Table of Debye temperature, elastic constant C13, elastic constant C11 and minimum optical phonon frequency for crystals that contain copper

Using UPET with PET-OMat-S, we calculated the Debye temperature, elastic constant C13, elastic constant C11 and minimum optical phonon frequency for 11 crystals that contain copper. The table shows what came out.

| crystal | structure | elastic Debye temperature (K) | C13 (GPa) | C11 (GPa) | min. optical phonon at Γ (cm⁻¹) |
|---|---|---|---|---|---|
| Ba2CuWSe6 | I4/m | 156 | 28.47 | 103.68 | -55.19 |
| In2Cu2Bi | P3m1 | 134 | 47.96 | 73.12 | 30.81 |
| CuAuBiSb | P3m1 | 147 | 55.50 | 94.68 | 53.55 |
| Y2Ga8Cu | P4/mmm | 283 | 43.84 | 106.11 | 57.13 |
| Co2CuAg | P3m1 | 339 | 81.72 | 239.43 | 60.79 |
| AlNi2Cu2 | R-3m | 400 | 98.69 | 229.86 | 81.73 |
| Al2NiCu5 | R-3m | 310 | 70.33 | 248.12 | 87.47 |
| Al5Ni3Cu2 | P4/mmm | 461 | 122.16 | 177.75 | 88.23 |
| VCuGe2O6 | R3 | 542 | 99.80 | 324.64 | 89.79 |
| Cr2Cu2AsP | P4mm | 395 | 65.82 | 189.62 | 90.87 |
| Ni2CuMo | P-6m2 | 325 | 122.87 | 228.72 | 96.90 |

On the whole, the Debye temperature goes up with the elastic constant C13: where the elastic constant C13 is higher, the Debye temperature tends to be higher too. Not every pair fits. Ni2CuMo has an elastic constant C13 of 122.87 GPa and AlNi2Cu2 one of 98.69 GPa, so the elastic constant C13 of Ni2CuMo is higher, but the Debye temperature of Ni2CuMo is lower: 325 K, compared with 400 K for AlNi2Cu2. VCuGe2O6 has the highest Debye temperature here, 542 K, while In2Cu2Bi has the lowest Debye temperature, 134 K.

When a phonon frequency in this table has a minus sign, it is an imaginary frequency. That is a sign that the structure, as given, is not stable.